Computed density of states near the Fermi level and work function of single layers

For 9 single layers we compute the density of states near the Fermi level and work function with PBE in Quantum ESPRESSO 7.5. The table gives the values. The crystal structures stem from an earlier relaxation with PBEsol.

| crystal | DOS within 0.2 eV of the Fermi level (states/eV per atom) | work function (eV) |
|---|---|---|
| NbTeSe | 0.88 | 5.17 |
| TaSe2 | 0.79 | 5.36 |
| NbO2 | 0.75 | 7.01 |
| TaMoTe4 | 0.70 | 4.88 |
| SnTeSe | 0.59 | 5.22 |
| ZrMoS4 | 0.57 | 6.11 |
| ReMoS4 | 0.50 | 4.47 |
| ReMoTe4 | 0.36 | 4.36 |
| Sc4CCl4O | 0.30 | 4.30 |

NbO2 has the largest work function in the table (7.01 eV), and Sc4CCl4O has the smallest work function (4.30 eV). The table shows a tendency for the density of states near the Fermi level to increase with the work function. ZrMoS4 departs from this tendency. Its work function is larger than that of NbTeSe (6.11 eV against 5.17 eV), but its density of states near the Fermi level is lower (0.57 states/eV per atom against 0.88 states/eV per atom). Close values of the work function (5.17 eV for NbTeSe, 5.22 eV for SnTeSe) do not bring close values of the density of states near the Fermi level, which are 0.88 states/eV per atom and 0.59 states/eV per atom.